### Computed values for crystals of space group Pmm2: maximum zone-centre phonon frequency without LO shift and longitudinal speed of sound

For 13 crystals of space group Pmm2, the maximum zone-centre phonon frequency without LO shift and longitudinal speed of sound were calculated with SevenNet-0 using SevenNet, and the results are collected in the following table.

```
crystal,"max. phonon at Γ, no LO shift (cm⁻¹)",longitudinal speed of sound (km/s)
Ba2SrZr3O9,752.7,6.677
Hf3NbO8,617.1,4.842
K2Al2TeSO2,591.5,4.140
ZrHfMo2N4,587.6,6.599
HfTiMo2N4,544.4,6.629
NiIrSi2,365.9,5.538
Al5InAs6,333.0,5.053
MnCo2Ni,260.5,4.860
CoNi2Pt,253.5,5.022
FeNi2Pt,232.0,4.165
MnFe2Ni2Pt3,198.8,3.620
GeSn2Pb,182.2,2.688
ErZrHf2,113.3,3.036
```

As a rule, though not without exceptions, the crystals whose maximum zone-centre phonon frequency without LO shift is higher are also those whose longitudinal speed of sound is higher. Not every pair follows this rule. With 617.1 cm⁻¹ against 365.9 cm⁻¹, Hf3NbO8 has a higher maximum zone-centre phonon frequency without LO shift than NiIrSi2, but its longitudinal speed of sound is lower: 4.842 km/s compared with 5.538 km/s.